The following table gives surface energy and mean nearest-neighbour distance for 14 films that contain tin. These are calculated values, obtained with MACE 0.3.16 at the MACE-MPA-0 level.

```
crystal          crystal structure    film  surface energy (J/m²)  mean nearest-neighbour distance (Å)
Sr2SnO4(110)                  Cmce   7.8 Å                   1.05                               2.1343
ZnSnO3(001)                   C2/m  17.7 Å                   0.61                               1.9808
AuSnAs(100)                     C2   6.7 Å                   0.34                               2.5894
CuSn(11-20)              NiAs type   6.2 Å                   0.68                               2.6244
NiPdSn4(101)                P4/mmm  14.6 Å                   0.53                               2.7297
HfZn2SnO6(010)              P2_1/c  10.7 Å                   1.01                               2.0017
CdSnO3(11-20)                  R3c   8.3 Å                   1.04                               2.0808
SnPb4TeSe4(010)                R3m   4.3 Å                   0.16                               2.8494
Cu2SnS3(010)                    Cc  17.2 Å                   0.44                               2.3146
Ni3Cu2Sn2(001)                C2/m   4.8 Å                   1.01                               2.4074
LiInSn(110)           half-Heusler   7.1 Å                   0.43                               2.9191
CuAuSn(001)                 I4/mmm  19.4 Å                   0.51                               2.7460
CuAuSn8(010)                  C222   5.9 Å                   0.30                               2.7860
SnTe(110)                rock salt   9.1 Å                   0.17                               3.0015
```

There is a general tendency for the mean nearest-neighbour distance to be smaller where the surface energy is higher. This does not hold for every pair. Sr2SnO4(110) has the higher surface energy (1.05 J/m² against 0.61 J/m² for ZnSnO3(001)), yet its mean nearest-neighbour distance is larger: 2.1343 Å against 1.9808 Å. At the top of the range for surface energy is Sr2SnO4(110), with 1.05 J/m². At the bottom is SnPb4TeSe4(010), with 0.16 J/m². Splitting the table, the 4 crystals that contain oxygen give a mean surface energy of 0.93 J/m² and the others 0.46 J/m².